The numbers below are calculated, not measured: effective hole mass, effective electron mass and minimum direct gap for 8 crystals that contain aluminium, obtained with SCAN in GPAW. Before these calculations, the structures had been relaxed with a different method, PBE. The mean atomic mass isn't a calculated result. It follows directly from the chemical formula.

\begin{tabular}{lrrrr}
\hline
crystal & mean atomic mass (u) & hole mass (mₑ) & electron mass (mₑ) & minimum direct gap (eV) \\
\hline
AlGa2SbP2 (I-4m2) & 58 & 0.17 & 0.10 & 0.66 \\
AlIn5P6 (P3m1) & 66 & 0.19 & 0.08 & 1.06 \\
Al2AsP (R3m) & 40 & 0.30 & 0.32 & 2.60 \\
Al3SbAsP (P3m1) & 51 & 0.25 & 0.34 & 0.97 \\
AlGa2AsP2 (P3m1) & 51 & 0.20 & 0.12 & 1.46 \\
Ga3AlAs4 (Pm) & 67 & 0.12 & 0.05 & 0.67 \\
AlGaInN3 (Cm) & 42 & 0.52 & 0.18 & 1.62 \\
Al5GaN6 (P31m) & 24 & 0.64 & 0.29 & 4.24 \\
\hline
\end{tabular}

If you sort by effective hole mass, Al5GaN6 comes out on top with 0.64 mₑ and Ga3AlAs4 at the bottom with 0.12 mₑ. On the whole, mean atomic mass and effective hole mass move in opposite directions here. Where the mean atomic mass is higher, the effective hole mass is usually smaller. Compare AlIn5P6 with AlGa2SbP2. Although AlIn5P6 has the higher mean atomic mass, 66 u against 58 u, its effective hole mass of 0.19 mₑ is larger than that of AlGa2SbP2, 0.17 mₑ. Splitting the table helps here: 5 crystals contain phosphorus, with a mean effective hole mass of 0.22 mₑ, while the others average 0.43 mₑ.